This table reports calculated bulk modulus, entropy at 298 K and volume per atom for 11 crystals that contain silicon. The calculations used PET-OMAD-S in UPET.

```
crystal          structure  bulk modulus (GPa)  entropy at 298 K (J/(K·mol of atoms))  volume per atom (Å³)
Ba2AlGaSi2H2            Cm                  49                                  26.05                20.170
LiGaSi        half-Heusler                  61                                  25.33                16.670
YSi                   Cmcm                  88                                  28.07                21.049
ScSi                  Cmcm                 103                                  22.75                17.621
HfPtSi        half-Heusler                 155                                  31.92                18.369
ZrMoSi                Pnma                 170                                  25.19                16.494
TaSi2C3              I-4m2                 207                                  14.85                11.596
SiC            zinc blende                 213                                   8.71                10.345
Ni3Si           Cu3Au type                 239                                  25.18                10.372
TiRu2Si             P4/mmm                 243                                  23.87                13.070
Cr3Si                Pm-3n                 244                                  19.55                11.130
```

With 21.049 Å³, YSi shows the largest volume per atom of the crystals listed, whereas SiC shows the smallest volume per atom, 10.345 Å³. Crystals with a higher bulk modulus tend to have a smaller volume per atom. Comparing HfPtSi with LiGaSi gives a counterexample. The bulk modulus of HfPtSi (155 GPa) exceeds that of LiGaSi (61 GPa), while the volume per atom of HfPtSi (18.369 Å³) is larger than that of LiGaSi (16.670 Å³). Another exception is found in TiRu2Si relative to SiC: the bulk modulus is higher for TiRu2Si (243 GPa versus 213 GPa), whereas the volume per atom is larger for TiRu2Si (13.070 Å³ versus 10.345 Å³).